**Crystals that contain lithium: maximum atomic spin moment and density of states near the Fermi level**

Below are WC results for 6 crystals that contain lithium. The calculations were run in Quantum ESPRESSO and give the maximum atomic spin moment and density of states near the Fermi level of each crystal. The geometries used here come from an earlier relaxation with PBEsol.

| crystal | structure | max. spin moment of an atom (μB) | DOS within 0.2 eV of the Fermi level (states/eV per atom) |
|---|---|---|---|
| SrLiMnAs2 | I-4m2 | 3.40 | 0.323 |
| Li2CoSe2 | P-4m2 | 2.03 | 0.543 |
| Li2NbOsO6 | R-3 | 0.82 | 0.443 |
| Li2CrSe2 | P-4m2 | 3.36 | 0.411 |
| Li2VSe2 | P-4m2 | 2.34 | 0.435 |
| KLiMoCl6 | F-43m | 1.28 | 0.495 |

The density of states near the Fermi level of Li2CoSe2 is the highest in this set, at 0.543 states/eV per atom. At the other end, SrLiMnAs2 has a density of states near the Fermi level of 0.323 states/eV per atom. There is an inverse tendency between maximum atomic spin moment and density of states near the Fermi level. Crystals with a larger maximum atomic spin moment mostly show a lower density of states near the Fermi level. An example against the trend is Li2CoSe2. Its maximum atomic spin moment of 2.03 μB exceeds the 0.82 μB of Li2NbOsO6. Its density of states near the Fermi level of 0.543 states/eV per atom is nonetheless higher than that of Li2NbOsO6, which is 0.443 states/eV per atom.